The table holds 10 crystals of the NiAs type. It lists their density of states near the Fermi level and lattice parameter c. VASP was used to compute these with PW91.

| crystal | DOS within 0.2 eV of the Fermi level (states/eV per atom) | c (Å) |
|---|---|---|
| ScTe | 0.807 | 6.958 |
| AuSn | 0.341 | 5.660 |
| GaAs | 0.449 | 6.479 |
| SiC | 0.116 | 4.756 |
| SiGe | 0.376 | 5.853 |
| ScSe | 0.689 | 6.668 |
| MoN | 0.487 | 5.688 |
| NbPt | 1.038 | 5.386 |
| WP | 0.393 | 6.473 |
| NbRh | 0.835 | 5.418 |

Of all crystals here, NbPt has the highest density of states near the Fermi level. Its value is 1.038 states/eV per atom. The lowest density of states near the Fermi level is that of SiC, at 0.116 states/eV per atom. The lattice parameter c does not follow the density of states near the Fermi level in any clear way here.